This table holds net spin moment per atom and energy above the bulk for 8 sheets that contain tellurium. The values come from rev-vdW-DF2 calculations run in VASP.

```
crystal	form	net moment per atom (μB)	energy above the bulk (J/m²)
CrGeTe3	single layer	0.60	0.32
MnNiTe2	2 layers	0.85	0.45
VTeSe	2 layers	0.29	0.37
CrTeSe	2 layers	0.79	0.46
CrTe2	2 layers	0.81	0.57
MnGe2Te4	2 layers	0.44	0.44
Mn2P2Te3S3	2 layers	0.87	0.33
TiCrTe4	single layer	0.43	0.41
```

The net spin moments per atom do not follow the energies above the bulk in any recognisable pattern. The highest energy above the bulk in the table belongs to CrTe2, at 0.57 J/m². At the other end is CrGeTe3, with 0.32 J/m².